The values in the table were not taken from experiment but calculated with B3LYP in VASP 6.6.1: they gave the minimum direct gaps of 13 crystals that contain gallium. The calculations started from structures that had been relaxed with PBEsol. Unlike the other columns, the mean atomic mass was not calculated but taken from the chemical formula. Whether all of these crystals can actually be made was not settled by the calculations, and some of them exist only on paper.

| crystal | structure | mean atomic mass (u) | minimum direct gap (eV) |
|---|---|---|---|
| AlGaInSb3 | P3m1 | 96 | 0.9 |
| AlGaIn2As4 | R3m | 78 | 0.9 |
| GaSb | zinc blende | 96 | 1.0 |
| GaAgHg2S4 | Pmn2_1 | 88 | 1.6 |
| GaIn3P4 | Amm2 | 67 | 1.8 |
| Al3Ga2InAs6 | Cm | 65 | 2.0 |
| GaAlAs2 | P-4m2 | 62 | 2.3 |
| ScGaIn2N4 | P3m1 | 50 | 2.4 |
| YSc2Ga3N6 | Cm | 39 | 3.1 |
| Li12Ga4SO11 | Amm2 | 20 | 3.5 |
| AlGaO3 | R3m | 29 | 4.8 |
| ScGaBi2O6 | R3 | 63 | 4.8 |
| GaAl3N4 | Cm | 26 | 5.4 |

Taking only the 3 crystals that contain oxygen, we obtained a mean minimum direct gap of 4.4 eV, compared with 2.1 eV for all others. The table showed a tendency for the mean atomic mass to be lower in crystals whose minimum direct gap was larger. One exception was ScGaBi2O6. Its minimum direct gap of 4.8 eV was larger than the 3.1 eV of YSc2Ga3N6, but its mean atomic mass of 63 u was higher than the 39 u of YSc2Ga3N6.